**Maximum shift of a host atom and density of states near the Fermi level of silicon vacancies in crystals that contain silicon**

The table lists 9 silicon vacancies in crystals that contain silicon. For each crystal it gives the maximum shift of a host atom and density of states near the Fermi level. All values were calculated with PBE in VASP 6.6.1.

```
crystal     crystal structure                                                          defect  max. shift of a host atom (Å)  DOS within 0.4 eV of the Fermi level (states/eV per atom)
Co3NiSi8                 Pmmm                     Si vacancy (next to 4 Co), cell of 23 atoms                           0.12                                                      0.353
PdPt2IrSi4                 Pm                      Si vacancy (site 1 of 4), cell of 31 atoms                           0.11                                                      0.266
TaSiC2                    R3m                                    Si vacancy, cell of 27 atoms                           0.41                                                      0.280
TaW3Si8                  C2/m                      Si vacancy (site 2 of 4), cell of 35 atoms                           0.09                                                      0.304
Ta2Si                  I4/mcm                                    Si vacancy, cell of 23 atoms                           0.07                                                      0.696
Pt2Si3               P6_3/mmc                      Si vacancy (6-fold site), cell of 39 atoms                           0.08                                                      0.296
TiSi                     Cmmm                                    Si vacancy, cell of 31 atoms                           0.06                                                      0.702
HfTiSi4                  F222      Si vacancy (next to 3 Hf, 9 Si and 2 Ti), cell of 35 atoms                           0.06                                                      0.429
VWMo2Si8                I-4m2  Si vacancy (next to 2 Mo, 5 Si, 2 V and 1 W), cell of 23 atoms                           0.10                                                      0.459
```

- The density of states near the Fermi level mostly falls as the maximum shift of a host atom grows. A few crystals may break this pattern.
- Compare the Si vacancy in Co3NiSi8 with the Si vacancy in Pt2Si3. The maximum shift of a host atom is larger for the Si vacancy in Co3NiSi8, at 0.12 Å against 0.08 Å. The density of states near the Fermi level of the Si vacancy in Co3NiSi8, 0.353 states/eV per atom, is nevertheless higher than that of the Si vacancy in Pt2Si3, 0.296 states/eV per atom.
- Consider the 3 crystals that contain tantalum. On average their maximum shift of a host atom is 0.19 Å. The other crystals average 0.09 Å.